Calculated maximum gap near the Fermi level and defect formation energy: cadmium vacancies

This table gives calculated values of the maximum gap near the Fermi level and defect formation energy for 14 cadmium vacancies. All values come from PBEsol calculations run in VASP.

| crystal | crystal structure | defect | max. gap near the Fermi level (eV) | defect formation energy (eV) |
|---|---|---|---|---|
| MnCd4S5 | R3m | Cd vacancy (site 1 of 4), cell of 29 atoms | 0.29 | 2.780 |
| Cd5TeSeS3 | R3m | Cd vacancy (site 4 of 5), cell of 29 atoms | 0.60 | 3.448 |
| CdPbSe2 | R-3m | Cd vacancy, cell of 27 atoms | 0.62 | 1.840 |
| Cd5HgS6 | P3m1 | Cd vacancy (site 4 of 5), cell of 35 atoms | 0.67 | 3.799 |
| Cd5TeSe2S2 | I-4m2 | Cd vacancy (next to 4 S), cell of 29 atoms | 0.86 | 3.685 |
| MgCdSeS | Pmm2 | Cd vacancy, cell of 31 atoms | 1.26 | 3.692 |
| AlInCdO4 | Cm | Cd vacancy, −1.6% biaxial strain in the (11-20) plane, cell of 27 atoms | 1.35 | 4.841 |
| Zn2BeCdS4 | P3m1 | Cd vacancy, cell of 31 atoms | 2.00 | 2.843 |
| CdGeH2O4 | Pm | Cd vacancy, cell of 31 atoms | 2.05 | 4.506 |
| Mg2ZnCdO4 | R-3m | Cd vacancy, cell of 31 atoms | 2.09 | 4.032 |
| TiCd2SnO6 | R3 | Cd vacancy (site 1 of 2), cell of 39 atoms | 2.27 | 5.288 |
| CdBiClO2 | – | Cd vacancy, sheet, cell of 19 atoms | 2.29 | 4.001 |
| Li4Cd2SiGeO8 | Pm | Cd vacancy (site 1 of 2), cell of 31 atoms | 2.63 | 5.306 |
| Cs2CdPbF6 | Fm-3m | Cd vacancy, cell of 39 atoms | 3.10 | 4.737 |

The largest maximum gap near the Fermi level in the table belongs to the Cd vacancy in Cs2CdPbF6 and the smallest maximum gap near the Fermi level to the Cd vacancy in MnCd4S5. On the whole, the defect formation energy rises with the maximum gap near the Fermi level: where the maximum gap near the Fermi level is larger, the defect formation energy is mostly higher too.

The Cd vacancy in Zn2BeCdS4 and the Cd vacancy in Cd5HgS6 go against this tendency. The maximum gap near the Fermi level is 2.00 eV for the Cd vacancy in Zn2BeCdS4 and 0.67 eV for the Cd vacancy in Cd5HgS6, so it is larger for the Cd vacancy in Zn2BeCdS4, but the defect formation energy of the Cd vacancy in Zn2BeCdS4 is lower: 2.843 eV compared with 3.799 eV. Comparing the Cd vacancy in CdBiClO2 with the Cd vacancy in AlInCdO4 gives another case of this kind. Of the two, the Cd vacancy in CdBiClO2 has the larger maximum gap near the Fermi level (2.29 eV, compared with 1.35 eV), yet its defect formation energy (4.001 eV) is lower than that of the Cd vacancy in AlInCdO4 (4.841 eV). The 6 crystals that contain sulfur have a mean maximum gap near the Fermi level of 0.95 eV, the others one of 2.05 eV.

In these calculations the defects are neutral, and the energies assume that atoms are exchanged with the pure elements.